The following 7 crystals that contain indium were calculated with PBE. The program was GPAW 26.7.0. The table shows their mean nearest-neighbour distance and shear modulus.

```
crystal            mean nearest-neighbour distance (Å)  shear modulus (GPa)
InTe (Pnnm)                                     2.8844                   13
YIn3 (Cu3Au type)                               3.2795                   26
In4As3P (P-43m)                                 2.6254                   26
In3AsP2 (I-4m2)                                 2.5972                   30
AlIn3O6 (R3)                                    2.0179                   73
InAlN2 (P3m1)                                   1.9692                   75
YIn2N3 (Immm)                                   2.3458                   88
```

The mean nearest-neighbour distance and the shear modulus tend to move in opposite directions. Where the mean nearest-neighbour distance is larger, the shear modulus is mostly lower. Compare YIn3 and InTe. The mean nearest-neighbour distance of YIn3 is larger, at 3.2795 Å against 2.8844 Å. Yet its shear modulus is higher: 26 GPa against 13 GPa. Of all entries, YIn3 has the largest mean nearest-neighbour distance (3.2795 Å). At the other end stands InAlN2, with 1.9692 Å.